**Maximum gap near the Fermi level and substitution energy of sulfur-doped crystals**

The table collects r2SCAN results from GPAW for the maximum gap near the Fermi level and substitution energy of 11 sulfur-doped crystals.

| crystal | crystal structure | defect | max. gap near the Fermi level (eV) | substitution energy (eV) |
|---|---|---|---|---|
| In2AsP | Cm | S-doped, cell of 24 atoms | 0.228 | 0.0 |
| Cd2TeSe | R3m | S-doped, cell of 28 atoms | 0.608 | 0.0 |
| Al4SbP3 | Cm | S-doped, cell of 32 atoms | 1.014 | 0.3 |
| Zn2Si2As3P | C2 | S-doped, cell of 32 atoms | 1.162 | 0.8 |
| B6AsP5 | Cm | S-doped, cell of 24 atoms | 1.187 | 1.9 |
| CuI | zinc blende | S-doped, cell of 32 atoms | 1.713 | -0.1 |
| Mg2BeCd2Te5 | R3m | S-doped, cell of 30 atoms | 1.859 | -1.0 |
| CsO | Immm | S-doped, cell of 32 atoms | 2.069 | -0.1 |
| SrSe | rock salt | S-doped, cell of 32 atoms | 2.702 | -0.2 |
| BN | wurtzite | S-doped, cell of 36 atoms | 4.587 | 8.9 |
| NaCl | rock salt | S-doped, cell of 32 atoms | 4.729 | 3.7 |

We find no clear connection between the maximum gap near the Fermi level and the substitution energy of these crystals.

All defects are neutral, and their energies refer to atoms exchanged with the pure elements.